## Computed density and density of states near the Fermi level for a set of crystals of three elements

The table lists the density and density of states near the Fermi level of 12 crystals of three elements, calculated with vdW-DF-C09 in SIESTA. The mean atomic mass is not a calculated result. It follows from the chemical formula.

```json
[
  {"crystal": "Zn2CuO3 (P3m1)", "density (g/cm³)": 5.76, "mean atomic mass (u)": 40.4, "DOS within 0.2 eV of the Fermi level (states/eV per atom)": 0.496},
  {"crystal": "Ti4Si3Ge (R3)", "density (g/cm³)": 4.72, "mean atomic mass (u)": 43.5, "DOS within 0.2 eV of the Fermi level (states/eV per atom)": 0.726},
  {"crystal": "Al3NiCu2 (Fmm2)", "density (g/cm³)": 5.48, "mean atomic mass (u)": 44.5, "DOS within 0.2 eV of the Fermi level (states/eV per atom)": 0.441},
  {"crystal": "ZrTiSi2 (Pmn2_1)", "density (g/cm³)": 5.03, "mean atomic mass (u)": 48.8, "DOS within 0.2 eV of the Fermi level (states/eV per atom)": 0.293},
  {"crystal": "Al2CuRu (Cmme)", "density (g/cm³)": 6.83, "mean atomic mass (u)": 54.6, "DOS within 0.2 eV of the Fermi level (states/eV per atom)": 0.482},
  {"crystal": "ZnNiCu2 (P4/mmm)", "density (g/cm³)": 9.14, "mean atomic mass (u)": 62.8, "DOS within 0.2 eV of the Fermi level (states/eV per atom)": 0.276},
  {"crystal": "Ga2InCu (P4/mmm)", "density (g/cm³)": 7.35, "mean atomic mass (u)": 79.5, "DOS within 0.2 eV of the Fermi level (states/eV per atom)": 0.408},
  {"crystal": "Hf2TeS3 (P3m1)", "density (g/cm³)": 6.85, "mean atomic mass (u)": 96.8, "DOS within 0.2 eV of the Fermi level (states/eV per atom)": 0.202},
  {"crystal": "TaWN2 (P3m1)", "density (g/cm³)": 13.26, "mean atomic mass (u)": 98.2, "DOS within 0.2 eV of the Fermi level (states/eV per atom)": 0.610},
  {"crystal": "TaAlRu2 (P4/mmm)", "density (g/cm³)": 11.70, "mean atomic mass (u)": 102.5, "DOS within 0.2 eV of the Fermi level (states/eV per atom)": 0.230},
  {"crystal": "Pt2SiGe (Pmn2_1)", "density (g/cm³)": 12.85, "mean atomic mass (u)": 122.7, "DOS within 0.2 eV of the Fermi level (states/eV per atom)": 0.236},
  {"crystal": "PtRh2Mo (Pmm2)", "density (g/cm³)": 14.39, "mean atomic mass (u)": 124.2, "DOS within 0.2 eV of the Fermi level (states/eV per atom)": 1.054}
]
```

The density of states near the Fermi level does not follow the mean atomic mass in any consistent way here. The mean atomic mass of Hf2TeS3, 96.8 u, is close to that of TaWN2, 98.2 u. Their density of states near the Fermi level differs markedly, 0.202 states/eV per atom against 0.610 states/eV per atom. The density of states near the Fermi level is highest for PtRh2Mo and lowest for Hf2TeS3, at 1.054 states/eV per atom and 0.202 states/eV per atom respectively.